For 10 point defects in crystals that contain nitrogen I calculated the distance to the site's neighbours, maximum gap near the Fermi level and change in volume per atom with LDA, using the unnamed code, and the following table sets out the results.

| crystal | crystal structure | defect | mean distance to neighbours (Å) | max. gap near the Fermi level (eV) | change in volume (%) |
|---|---|---|---|---|---|
| Sc3In2N5 | R-3m | Cd-doped, cell of 30 atoms | 2.360 | 1.199 | 0.31 |
| Si3Ge3N8 | Imm2 | Al-doped, cell of 28 atoms | 1.861 | 2.139 | 0.22 |
| YSc2In2N5 | Imm2 | O-doped, cell of 30 atoms | 2.321 | 0.989 | -0.01 |
| AlGa2N3 | P3m1 | Sn-doped, cell of 48 atoms | 2.070 | 2.240 | 2.00 |
| Ga2InN3 | P3m1 | Pb-doped, cell of 36 atoms | 2.162 | 0.353 | 1.03 |
| Sc2InN3 | P-3m1 | Mg-doped, +3% biaxial strain in the (0001) plane, cell of 24 atoms | 2.303 | 1.048 | -0.83 |
| Sc3InN4 | Cmmm | O-doped, cell of 32 atoms | 2.283 | 0.765 | -0.26 |
| H4NF | P6_3mc | C-doped, cell of 36 atoms | 1.208 | 3.407 | 5.48 |
| Zr2SN2 | P6_3/mmc | P-doped, cell of 40 atoms | 2.937 | 0.471 | 0.20 |
| Hf3Ti3N4O6 | Amm2 | F-doped, cell of 48 atoms | 2.140 | 1.996 | 0.39 |

Of the crystals in the table, C-doped H4NF has the largest maximum gap near the Fermi level (3.407 eV) and Pb-doped Ga2InN3 the smallest (0.353 eV). On the whole, crystals with a larger distance to the site's neighbours have a smaller maximum gap near the Fermi level, though the rule is not strict. Compare Cd-doped Sc3In2N5 and Pb-doped Ga2InN3. The distance to the site's neighbours is 2.360 Å for Cd-doped Sc3In2N5 and 2.162 Å for Pb-doped Ga2InN3, the maximum gap near the Fermi level 1.199 eV and 0.353 eV. Here the crystal with the larger distance to the site's neighbours has the larger maximum gap near the Fermi level, contrary to the trend.